**Results for films with (10-10) faces that contain selenium: mean nearest-neighbour distance and surface energy**

Below you will find mean nearest-neighbour distance and surface energy of 6 films with (10-10) faces that contain selenium. The numbers come from SevenNet-0 calculations run in SevenNet 0.13.0.

```
crystal,crystal structure,film,mean nearest-neighbour distance (Å),surface energy (J/m²)
Zn2SeS(10-10),P6_3mc,6.8 Å,2.312,0.4
Sn3Te2Se(10-10),P-3m1,15.1 Å,2.955,0.2
CuSe(10-10),NiAs type,13.4 Å,2.533,0.3
CoSe(10-10),NiAs type,12.3 Å,2.402,0.3
TiSe(10-10),NiAs type,8.7 Å,2.518,0.5
CdPb2SeS2(10-10),P-3m1,3.6 Å,2.625,0.3
```

In most cases a larger mean nearest-neighbour distance goes along with a lower surface energy. TiSe(10-10) goes against this: its mean nearest-neighbour distance is larger than that of Zn2SeS(10-10) (2.518 Å against 2.312 Å), yet its surface energy is higher (0.5 J/m² against 0.4 J/m²).